## Table of outward shift of the neighbours and maximum shift of a host atom for point defects in crystals that contain germanium

We ran GFN1-xTB calculations in tblite 0.8.0 on 11 point defects in crystals that contain germanium, and the table shows the resulting outward shift of the neighbours and maximum shift of a host atom.

```
crystal,crystal structure,defect,mean outward shift of neighbours (Å),max. shift of a host atom (Å)
SiGe4Sn3,P3m1,"Sn vacancy (site 1 of 3), cell of 31 atoms",-0.3,0.42
Si3Ge5Sn2,C2,"Si vacancy (site 2 of 2), cell of 29 atoms",-0.2,0.36
Ge2Sn,P3m1,"Ge-on-Sn antisite (site 3 of 4), cell of 36 atoms",-0.2,0.21
Si2GeSn,Pmm2,"Ge-on-Sn antisite, −2.4% biaxial strain in the (001) plane, cell of 32 atoms",-0.1,0.17
Ge2Sn3,R-3m,"Sn vacancy (next to 4 Sn), cell of 29 atoms",-0.9,0.89
SiGe,R3m,"Ge vacancy (next to 1 Ge and 3 Si), +2.4% biaxial strain in the (0001) plane, cell of 31 atoms",-0.1,0.24
Si2Ge3Sn,Cm,"Si-on-Ge antisite (site 1 of 6), cell of 24 atoms",0.0,0.05
Si3Ge5,Cm,"Ge vacancy (site 10 of 10), cell of 31 atoms",-0.1,0.18
Si3Ge2Sn,Imm2,"Si-on-Sn antisite, cell of 30 atoms",-0.2,0.19
Si5Ge3,R3m,"Ge vacancy (site 3 of 3), cell of 31 atoms",-0.2,0.21
Si4GeSn3,P3m1,"Si vacancy (site 3 of 4), cell of 31 atoms",-0.5,1.61
```

Looking at the maximum shift of a host atom, the values span from 0.05 Å for the Si-on-Ge antisite in Si2Ge3Sn to 1.61 Å for the Si vacancy in Si4GeSn3. Sorting the table by outward shift of the neighbours shows the maximum shift of a host atom mostly falling, so crystals with a larger outward shift of the neighbours usually have a smaller maximum shift of a host atom. One exception to this is the Ge vacancy in SiGe, which has a larger outward shift of the neighbours than the Si-on-Sn antisite in Si3Ge2Sn (-0.1 Å against -0.2 Å), yet its maximum shift of a host atom of 0.24 Å is larger than the 0.19 Å of the Si-on-Sn antisite in Si3Ge2Sn.